Survey of density, band gap, formation energy and effective hole mass across crystals that contain chlorine

Calculations with r2SCAN in VASP give the density, band gap, formation energy and effective hole mass of 11 crystals that contain chlorine. The table collects the results.

| crystal | density (g/cm³) | band gap (eV) | formation energy (eV/atom) | hole mass (mₑ) |
|---|---|---|---|---|
| Cs2Pb2Br3Cl3 (Fmmm) | 4.4 | 2.111 | -1.674 | 0.197 |
| Cs2CdPbBr5Cl (Pmmm) | 4.5 | 1.159 | -1.599 | 0.214 |
| YBi3Cl12 (Im-3m) | 3.1 | 2.536 | -1.411 | 0.255 |
| Rb2Au2ICl5 (P1) | 4.6 | 0.644 | -1.167 | 0.277 |
| Cs2AgAuBr2Cl4 (Fmmm) | 4.6 | 0.611 | -1.276 | 0.317 |
| Li4Br3Cl (Pm-3m) | 3.2 | 6.292 | -1.897 | 0.969 |
| LiAgCl2 (R-3m) | 4.0 | 3.101 | -1.331 | 1.061 |
| BiSeCl (Pnma) | 6.1 | 2.011 | -0.763 | 1.521 |
| CsKICl (R3m) | 3.2 | 4.360 | -2.017 | 1.638 |
| Bi4Se4ICl3 (Pm) | 6.1 | 1.780 | -0.702 | 2.025 |
| Sr2ICl3 (P-6m2) | 2.6 | 3.496 | -2.418 | 2.219 |

We may divide the table into two groups. The 3 crystals that contain bismuth have a mean density of 5.1 g/cm³. The others have one of 3.9 g/cm³. Crystals with a higher density tend to have a higher formation energy as well. The rule is not strict. Not every pair follows this. Cs2Pb2Br3Cl3 has a density of 4.4 g/cm³, and YBi3Cl12 one of 3.1 g/cm³. The formation energy of Cs2Pb2Br3Cl3 is lower, however, at -1.674 eV/atom compared with -1.411 eV/atom. The same holds for Cs2CdPbBr5Cl and LiAgCl2. The density of Cs2CdPbBr5Cl is 4.5 g/cm³, and that of LiAgCl2 is 4.0 g/cm³. Thus Cs2CdPbBr5Cl has the higher density. Its formation energy of -1.599 eV/atom is nevertheless lower than the -1.331 eV/atom of LiAgCl2.